**Films that contain niobium: calculated density of states near the Fermi level and work function**

The values in the table below are the density of states near the Fermi level and work function of 15 films that contain niobium, calculated with r2SCAN using GPAW. For the structures, I took the ones previously relaxed with PBEsol.

| crystal | crystal structure | film | DOS within 0.2 eV of the Fermi level (states/eV per atom) | work function (eV) |
|---|---|---|---|---|
| TiNbNi2Si4(100) | – | 8 Å, Nb at the surface | 0.48 | 4.40 |
| NbSi2(001) | I4/mmm | 16.4 Å | 0.30 | 4.22 |
| TiNb(100) | Cmmm | 9.7 Å | 1.31 | 3.49 |
| NbPd3(100) | I4/mmm | 7.8 Å | 0.85 | 4.67 |
| ScNbGa2(110) | – | 8 Å, Nb at the surface | 0.61 | 3.78 |
| Nb3Pt2W3Si6Ge4(100) | – | 12 Å, Pt at the surface | 0.47 | 4.78 |
| Ta3NbW(100) | – | 7 Å, Nb at the surface | 0.93 | 3.93 |
| TaNbC2(10-10) | – | 8 Å, C at the surface | 0.33 | 4.61 |
| NbAl2(001) | – | 12 Å, Nb at the surface | 0.82 | 5.02 |
| NbP(11-20) | WC type | 11.5 Å | 0.43 | 4.01 |
| TiNbC2(10-10) | R-3m | 4.5 Å | 0.63 | 4.17 |
| NbO2(001) | C2/m | 18.9 Å | 0.36 | 2.49 |
| TaNbSi4(0001) | – | 9 Å, Ta at the surface | 0.71 | 4.14 |
| NbC(110) | zinc blende | 8.5 Å | 0.33 | 3.96 |
| NbVC2(11-20) | P-6m2 | 4.5 Å | 0.68 | 3.93 |

Of all the crystals in the table, NbAl2(001) has the largest work function, at 5.02 eV, while NbO2(001) has the smallest, at 2.49 eV. In this set of crystals, knowing the density of states near the Fermi level tells you little about the work function.